This entry lists 16 point defects in crystals that contain silver together with their change in volume per atom and distance to the site's neighbours, which I obtained from SevenNet-0 calculations in SevenNet 0.13.0.

\begin{tabular}{lrrrr}
\hline
crystal & crystal structure & defect & change in volume (\%) & mean distance to neighbours (Å) \\
\hline
Cs4AgAu3O4 & Fmm2 & Co-doped, cell of 36 atoms & -1.084 & 1.80 \\
Al3CoAg2 & P3m1 & B-doped, cell of 24 atoms & 0.031 & 1.91 \\
VCdAgO4 & Pnma & Mg-doped, cell of 28 atoms & -0.245 & 2.09 \\
InAgSe2O8 & C2/m & S-doped, cell of 48 atoms & 1.307 & 2.10 \\
InAgSe2 & P3m1 & P-doped, cell of 36 atoms & -0.672 & 2.43 \\
Ag2HgSiS4 & I-42m & Ga-doped, cell of 32 atoms & -1.725 & 2.43 \\
AlAgO2 & P6\_3/mmc & P-doped, cell of 32 atoms & 3.872 & 2.44 \\
AgI & I-4m2 & S-doped, +3\% biaxial strain in the (001) plane, cell of 32 atoms & -1.618 & 2.46 \\
CrAgSe2 & R3m & Cu-doped, cell of 28 atoms & -1.339 & 2.55 \\
CdAg2SnSe2S2 & Fmm2 & As-doped, cell of 32 atoms & 0.695 & 2.57 \\
Ag3AsS4 & Pmn2\_1 & 12.5\% Bi & 1.032 & 2.57 \\
ZnAg2I4 & Pmn2\_1 & Fe-doped, cell of 28 atoms & -0.738 & 2.62 \\
AgSe & zinc blende & Cd-doped, cell of 32 atoms & -4.978 & 2.69 \\
AgPt & R-3m & 12.5\% Li & -1.711 & 2.83 \\
Ag & hcp & 2.78\% In & 0.631 & 2.97 \\
AgBiTe2 & R-3m & Sb-doped, cell of 28 atoms & -0.263 & 3.05 \\
\hline
\end{tabular}

Knowing the change in volume per atom of a crystal in this table tells me little about its distance to the site's neighbours. P-doped AlAgO2 has the largest change in volume per atom in the table, 3.872 %, and Cd-doped AgSe the smallest, -4.978 %. Mean change in volume per atom: 0.962 % over the 4 crystals that contain oxygen, -0.888 % over the rest.